For 15 crystals of space group Pm I calculated density, mean nearest-neighbour distance and formation energy with LDA. The runs were done in VASP, and the results are in the table.

```
crystal      density (g/cm³)  mean nearest-neighbour distance (Å)  formation energy (eV/atom)
Ta2W3C2N3             15.830                                2.181                      −0.838
NiPt2IrSi4            11.307                                2.366                      −0.711
Pd2Pt2Si3Ge           10.610                                2.430                      −0.654
Lu3YO6                 9.745                                2.175                      −4.060
W3MoTe5Se3             9.159                                2.610                      −0.296
NbMo3C2N2              8.878                                2.164                      −0.590
Zr5Nb3                 7.686                                2.797                       0.157
Zr2TiWSi4              7.078                                2.506                      −0.685
TaSbO5                 6.708                                1.913                      −2.387
GaSb7As8               6.612                                2.677                       0.001
Zn5Hg3S8               5.919                                2.335                      −0.623
Mg3Cd5O8               5.611                                2.055                      −1.842
AlGa4InSb6             5.513                                2.635                      −0.101
Mg3Cd4HgSe8            5.265                                2.572                      −0.752
Ga2AsP                 4.894                                2.360                      −0.362
```

The highest density in the table belongs to Ta2W3C2N3 (15.830 g/cm³), the lowest to Ga2AsP (4.894 g/cm³). In this set, density does not follow formation energy in any clear way. For the 3 entries that contain tungsten, the average density comes to 10.689 g/cm³, and for the remainder to 7.396 g/cm³.

Expect slightly underestimated volumes with LDA, and correspondingly slightly overestimated densities.